# Table of density, formation energy and volume per atom for crystals of space group Pm

For 10 crystals of space group Pm I ran PBE+D3(BJ) calculations in VASP 6.6.1 to get the density, formation energy and volume per atom. The values are in the table. The mean atomic mass is fixed by the formula, so it is not part of the calculated results.

```
crystal,density (g/cm³),mean atomic mass (u),formation energy (eV/atom),volume per atom (Å³)
Cd2Hg2Te3S,6.67,130,-0.2394,32.385
InBiSbAsTe5Se,6.94,124,-0.1713,29.620
Bi2Sb2TeSe5,6.99,118,-0.3138,28.143
TiTeSe,5.99,85,-0.8929,23.522
W4As3Te2I3,9.64,133,0.1055,22.902
W3SnTe2Se6,8.55,117,-0.1997,22.636
WTeS,8.91,114,-0.3650,21.343
ReWSe4,9.37,114,-0.3826,20.267
Nb2W2SeS7,6.48,71,-1.0013,18.295
CdSn5O6,6.40,67,-1.2669,17.340
```

I get the smallest volume per atom for CdSn5O6 (17.340 Å³) and the largest volume per atom for Cd2Hg2Te3S (32.385 Å³). Crystals with a larger volume per atom mostly have a higher mean atomic mass as well, though not in every case. One exception is InBiSbAsTe5Se: its volume per atom is larger than that of W4As3Te2I3 (29.620 Å³ against 22.902 Å³), yet its mean atomic mass is lower (124 u against 133 u).